**Bulk modulus, Young's modulus, mean nearest-neighbour distance and lattice parameter b of crystals of space group P2/m that contain tellurium**

The table below lists the bulk modulus, Young's modulus, mean nearest-neighbour distance and lattice parameter b of 11 crystals of space group P2/m that contain tellurium. All values were calculated with MACE-MPA-0+D3(BJ) in MACE.

```
crystal         bulk modulus (GPa)  Young's modulus (GPa)  mean nearest-neighbour distance (Å)  b (Å)
As4Te4SeS                    24.84                  22.20                                 2.78   3.93
Sb4Te3S3                     30.49                  37.08                                 2.78   4.11
Bi4TeSe2S3                   36.77                  41.50                                 2.83   4.12
Bi4Te3S3                     37.65                  43.70                                 2.87   4.19
ScSbTe3                      28.29                  44.02                                 2.91   4.12
Sb4Te4SeS                    31.59                  44.83                                 2.95   4.17
Sb4Te5Se                     35.55                  45.31                                 3.01   4.24
BiSbTe2Se                    34.08                  45.84                                 3.01   4.23
BiSbTe3                      38.11                  46.68                                 3.06   4.31
LiInBi4Sb4Te14               38.77                  46.86                                 3.02   4.30
NaSbTeSe                     36.15                  49.13                                 2.97   4.24
```

BiSbTe3 has the largest lattice parameter b in the table (4.31 Å), while the smallest lattice parameter b belongs to As4Te4SeS (3.93 Å). The lattice parameter b and the mean nearest-neighbour distance seem to follow each other: in most cases, a crystal with a larger lattice parameter b also has a larger mean nearest-neighbour distance.

An exception is NaSbTeSe: its lattice parameter b is larger than that of BiSbTe2Se (4.24 Å against 4.23 Å), yet its mean nearest-neighbour distance is smaller (2.97 Å against 3.01 Å). The 5 crystals that contain sulfur have a mean lattice parameter b of 4.10 Å, while the others have a mean lattice parameter b of 4.24 Å.